The table lists the maximum zone-centre phonon frequency without LO shift, transverse speed of sound and Poisson's ratio of 8 crystals of space group Pm that contain boron, which I calculated with PET-OMat-S in UPET 0.3.1.

```
crystal     max. phonon at Γ, no LO shift (cm⁻¹)  transverse speed of sound (km/s)  Poisson's ratio
In2B2AsP3                                    654                               2.4            0.314
GaB3Sb2AsP                                   619                               3.4            0.225
Al2BAsN4                                    1004                               3.8            0.348
Ta3VB4                                       662                               4.2            0.197
Fe3CoB4                                      745                               4.5            0.269
MnFe2CoB4                                    745                               4.6            0.255
Mn3CoB4                                      744                               4.8            0.237
AlGaB2N4                                    1028                               5.5            0.270
```

In general, where the transverse speed of sound is higher, the maximum zone-centre phonon frequency without LO shift tends to be higher too. One exception is Mn3CoB4: its transverse speed of sound is higher than that of Al2BAsN4 (4.8 km/s against 3.8 km/s), yet its maximum zone-centre phonon frequency without LO shift is lower (744 cm⁻¹ against 1004 cm⁻¹). Of all entries, AlGaB2N4 shows the highest maximum zone-centre phonon frequency without LO shift, at 1028 cm⁻¹, while the lowest maximum zone-centre phonon frequency without LO shift belongs to GaB3Sb2AsP, at 619 cm⁻¹.